## Calculated elastic constant C12 and maximum zone-centre phonon frequency without LO shift across crystals of space group P-6m2

We run VASP with PBEsol on 13 crystals of space group P-6m2 and report their calculated elastic constant C12 and maximum zone-centre phonon frequency without LO shift in the table.

```
crystal,C12 (GPa),"max. phonon at Γ, no LO shift (cm⁻¹)"
TaW2C3,236.19,724.41
Al2CuSiN4,227.40,689.74
Zr2TiNbN4,168.86,668.12
Zr4AlSiN2,89.61,532.87
CaPbO2,91.79,461.39
TiTaSi2,144.89,416.43
Ta4NbP5,124.78,409.22
Al3Pt,92.18,345.23
Sr2NiCuP2,61.96,308.88
NiRu5,205.23,276.85
Fe2TeSe,56.96,215.69
RbGe2AsBr2,26.27,203.51
SrGeSn,70.60,180.74
```

The table places TaW2C3 at the top in maximum zone-centre phonon frequency without LO shift, with 724.41 cm⁻¹, and SrGeSn at the bottom, with 180.74 cm⁻¹. Crystals with a higher maximum zone-centre phonon frequency without LO shift mostly have a higher elastic constant C12 as well. Zr4AlSiN2 and NiRu5 run against this tendency: Zr4AlSiN2 has the higher maximum zone-centre phonon frequency without LO shift of the two (532.87 cm⁻¹ against 276.85 cm⁻¹), yet its elastic constant C12, 89.61 GPa, is lower than that of NiRu5, 205.23 GPa.